A table of density, mean nearest-neighbour distance and formation energy for crystals that contain zirconium

Using SevenNet with SevenNet-0, the density, mean nearest-neighbour distance and formation energy of 17 crystals that contain zirconium were calculated, and they are listed in the following table. The column for mean atomic mass follows from the formula of each crystal and does not depend on the calculations.

```
crystal     structure  density (g/cm³)  mean nearest-neighbour distance (Å)  formation energy (eV/atom)  mean atomic mass (u)
CaZr2PbO6      P4/mmm             5.97                                 2.25                       -2.76                    53
ZrHfTi2O8        Cmm2             5.76                                 1.99                       -3.24                    41
Zr4MoN5          Immm             7.42                                 2.26                       -1.36                    53
NaLaZr2O6       Fm-3m             5.06                                 2.26                       -3.02                    44
ZrSn2Pb3O9      P-3m1             8.44                                 2.22                       -1.76                    73
ZrTiNi2       Heusler             7.02                                 2.70                       -0.34                    64
EuZrS2F2         P4mm             5.94                                 2.51                       -2.54                    58
BaSr2Zr3O9      P-3m1             5.39                                 2.26                       -3.24                    49
Zr3Ga2Cu4       P-62m             7.60                                 2.56                       -0.33                    74
Zr3HfO8         I-42m             6.90                                 2.08                       -3.39                    48
Zr3HfO8         P-4m2             6.91                                 2.09                       -3.38                    48
Li7ZrO6            R3             2.76                                 1.96                       -2.10                    17
SrCaZr2O6      P4/mmm             4.62                                 2.26                       -3.16                    41
NaLaZrHfO6         Cm             6.40                                 2.15                       -3.24                    53
ZrSi2N4         I-42d             4.46                                 1.81                       -1.12                    29
ZrTiSi4          Amm2             4.43                                 2.55                       -0.61                    42
ZrSiGe2O8        Pmmm             5.29                                 1.89                       -2.17                    33
```

As a tendency, the mean atomic mass increases with the mean nearest-neighbour distance, so crystals with a larger mean nearest-neighbour distance mostly show a higher mean atomic mass. The tendency does not hold for ZrTiSi4 and ZrSn2Pb3O9. Although the mean nearest-neighbour distance of ZrTiSi4 is larger (2.55 Å against 2.22 Å), its mean atomic mass is lower (42 u against 73 u). The mean nearest-neighbour distance ranges from 1.81 Å for ZrSi2N4 to 2.70 Å for ZrTiNi2. Although Zr3Ga2Cu4 and ZrTiSi4 are close in mean nearest-neighbour distance (2.56 Å against 2.55 Å), their mean atomic masses are clearly apart: 74 u for Zr3Ga2Cu4 and 42 u for ZrTiSi4.